The values of minimum direct gaps shown here for 9 crystals that contain chlorine were obtained from calculations with r2SCAN, run in VASP 6.6.1. The geometries of the crystals come from an earlier relaxation with PBE. The mean atomic mass depends only on the formula of a crystal and is therefore not part of the calculated results.

| crystal | mean atomic mass (u) | minimum direct gap (eV) |
|---|---|---|
| KClO3 (Pnma) | 24.5 | 5.980 |
| Cs2Sn2I3Cl3 (Pmmm) | 99.0 | 0.453 |
| Na2ZrWCl6 (P-3m1) | 53.4 | 0.523 |
| Na2BrCl (P4/mmm) | 40.3 | 4.163 |
| AgCl (rock salt) | 71.7 | 3.412 |
| Cs2TeCl6 (Fm-3m) | 67.3 | 3.128 |
| K4NaCl5 (R-3m) | 35.7 | 5.617 |
| K2ZrWCl6 (P-3m1) | 56.6 | 0.540 |
| Ba2Cl2O (Cmmm) | 72.3 | 3.497 |

Of all the entries, KClO3 reaches the largest minimum direct gap and Cs2Sn2I3Cl3 the smallest, with 5.980 eV and 0.453 eV respectively. In most pairs of crystals, the one with the larger minimum direct gap has the lower mean atomic mass. The comparison of Ba2Cl2O with Na2ZrWCl6 runs against the tendency: the minimum direct gap of Ba2Cl2O is larger (3.497 eV against 0.523 eV), whereas its mean atomic mass is higher (72.3 u against 53.4 u). Likewise, AgCl has the larger minimum direct gap when set against K2ZrWCl6, at 3.412 eV versus 0.540 eV, while its mean atomic mass, at 71.7 u, is higher than the 56.6 u of K2ZrWCl6.